The table below lists the formation energy, density and mean nearest-neighbour distance of 17 crystals that contain titanium, all calculated with PBE in Quantum ESPRESSO 7.5.

```
crystal	formation energy (eV/atom)	density (g/cm³)	mean nearest-neighbour distance (Å)
CaTiO3 (P4mm)	-3.1154	3.55	1.9560
Zr2TiSnS8 (C2/m)	-1.1361	3.59	2.5131
NaLiTi4O8 (F-43m)	-2.7987	3.66	2.0261
KScTi2O6 (Amm2)	-2.8818	3.72	1.9637
Ti3AlB2 (P6_3/mmc)	-0.3532	3.83	2.3251
TiNbO4 (P2_1/c)	-2.7826	4.97	2.0040
Sr2TiNbSe6 (P4/mmm)	-1.1755	5.03	2.7115
ZrTiSe4 (P2_1/m)	-1.1192	5.63	2.6324
Sc2TiBiO6 (R3)	-2.7205	5.78	2.0557
Zr2HfTiSe8 (P-4m2)	-0.9813	6.11	2.6664
Hf2Ti3Nb3Si8 (Pmm2)	-0.4262	6.53	2.6122
Ti4WC5 (R-3m)	-0.7372	7.08	2.1627
TiNb2CN2 (I4mm)	-1.1049	7.13	2.1538
Ti2Nb3MoN6 (Cm)	-1.1306	7.44	2.1231
TiHg2O4 (I4/mmm)	-1.2308	9.28	2.0143
TiNi3Cu3W (Pmm2)	0.0826	9.80	2.5215
Ti3Ta3C4N2 (P4mm)	-1.0147	9.99	2.1770
```

On the whole, the mean nearest-neighbour distance and the formation energy go up together: a larger mean nearest-neighbour distance tends to come with a higher formation energy. The trend breaks for Sr2TiNbSe6 and Ti4WC5. Sr2TiNbSe6 has a mean nearest-neighbour distance of 2.7115 Å and Ti4WC5 one of 2.1627 Å, yet the formation energy is −1.1755 eV/atom for Sr2TiNbSe6 and −0.7372 eV/atom for Ti4WC5, so lower for Sr2TiNbSe6. Measured volumes are usually slightly smaller than those from PBE, so the calculated densities are slightly too low.